Values for surface energy and mean nearest-neighbour distance of 8 films with (10-10) faces that contain molybdenum come from MACE-MPA-0 calculations run in MACE.

| crystal | crystal structure | film | surface energy (J/m²) | mean nearest-neighbour distance (Å) |
|---|---|---|---|---|
| WMoGe2(10-10) | P-3m1 | 8.2 Å | 1.8 | 2.55 |
| W2Mo(10-10) | P-3m1 | 11.5 Å | 3.6 | 2.68 |
| Al5Mo(10-10) | P6_322 | 8.5 Å | 1.9 | 2.67 |
| WMo2(10-10) | CdI2 type | 11.5 Å | 3.1 | 2.66 |
| TiMoN2(10-10) | P-3m1 | 4.9 Å | 1.5 | 2.04 |
| IrMo(10-10) | R-3m | 6.3 Å | 2.6 | 2.64 |
| MoN(10-10) | P6_3/mmc | 12.3 Å | 1.7 | 2.13 |
| Mo3P2C(10-10) | R32 | 4.7 Å | 1.9 | 2.20 |

Where the surface energy is higher, the mean nearest-neighbour distance is mostly larger as well. Compare IrMo(10-10) and Al5Mo(10-10): the surface energy of IrMo(10-10) is higher (2.6 J/m² against 1.9 J/m²), while its mean nearest-neighbour distance is smaller (2.64 Å against 2.67 Å). W2Mo(10-10) tops the table in mean nearest-neighbour distance with 2.68 Å, while TiMoN2(10-10) sits at the bottom with 2.04 Å.